The following table collects the maximum atomic spin moment, substitution energy and change in volume per atom for 9 point defects in crystals that contain titanium. Every entry comes from a calculation with PBEsol in the unnamed code.

```
crystal    crystal structure                      defect  max. spin moment of an atom (μB)  substitution energy (eV)  change in volume (%)
ZrHf2TiO8              P-42m  La-doped, cell of 48 atoms                              0.06                       2.9                 2.889
HfTi3O8                 C222  In-doped, cell of 36 atoms                              0.42                       7.0                 2.642
HfTi2VO8                Cmm2  Ga-doped, cell of 24 atoms                              0.70                       3.5                 1.121
HfTiO4                P2_1/m   N-doped, cell of 48 atoms                              0.48                       5.1                 0.272
TiAlCo2              Heusler  Ni-doped, cell of 32 atoms                              0.70                       0.1                 0.189
TiS                  WC type  Mn-doped, cell of 36 atoms                              2.90                       2.5                -0.164
Ba2ZrTiO6               Pmm2   V-doped, cell of 40 atoms                              0.66                       2.5                -0.418
TiN                rock salt  Cr-doped, cell of 32 atoms                              1.86                       3.0                -0.556
TiVSi4                  Amm2  Mn-doped, cell of 36 atoms                              1.29                       1.7                -0.802
```

- Comparing the columns, crystals with a larger maximum atomic spin moment mostly have a smaller change in volume per atom.
- Compare Mn-doped TiS and Mn-doped TiVSi4. Mn-doped TiS has the larger maximum atomic spin moment, 2.90 μB against 1.29 μB. But its change in volume per atom, -0.164 %, is larger than the -0.802 % of Mn-doped TiVSi4.
- The maximum atomic spin moment ranges from 0.06 μB for La-doped ZrHf2TiO8 up to 2.90 μB for Mn-doped TiS.
- If we pick out the 5 crystals that contain oxygen, their mean maximum atomic spin moment is 0.46 μB, compared with 1.69 μB for the remaining ones.

The defect energies are for neutral defects, with atoms exchanged with the pure elements.